This table gives calculated densities of states near the Fermi level for 10 crystals of four elements. The method is r2SCAN, and the calculations were done in VASP 6.6.1. The crystal structures were relaxed beforehand with PBEsol. The mean atomic mass is given for reference. It is derived from the formula, not computed.

```
crystal,structure,DOS within 0.2 eV of the Fermi level (states/eV per atom),mean atomic mass (u)
Mg2MoC2F,P-6m2,0.53,31
FeCo2NiS6,R3,0.33,42
Mg2CdSnO4,P4/mmm,0.09,43
Cu2AuSbO4,P2/m,0.47,64
Ni3Pd2RuSi3,Amm2,0.44,64
CaAlCuSb2,P3m1,0.07,75
MnFe3CoPd3,P-4m2,0.51,75
Zr2TaWSi4,Pmmm,0.52,82
AlInSbAs,Pmm2,0.37,85
CoPb2TeSe2,P3m1,0.28,126
```

At one end of the density of states near the Fermi level column stands Mg2MoC2F with 0.53 states/eV per atom. At the other end stands CaAlCuSb2 with 0.07 states/eV per atom. No clear trend links the mean atomic masses to the densities of states near the Fermi level in these data. The density of states near the Fermi level of Mg2MoC2F is 0.53 states/eV per atom, close to the 0.52 states/eV per atom of Zr2TaWSi4. The mean atomic mass, however, is 31 u for Mg2MoC2F and 82 u for Zr2TaWSi4.

Whether all of these crystals can be made is not answered by such calculations. Some exist only on paper.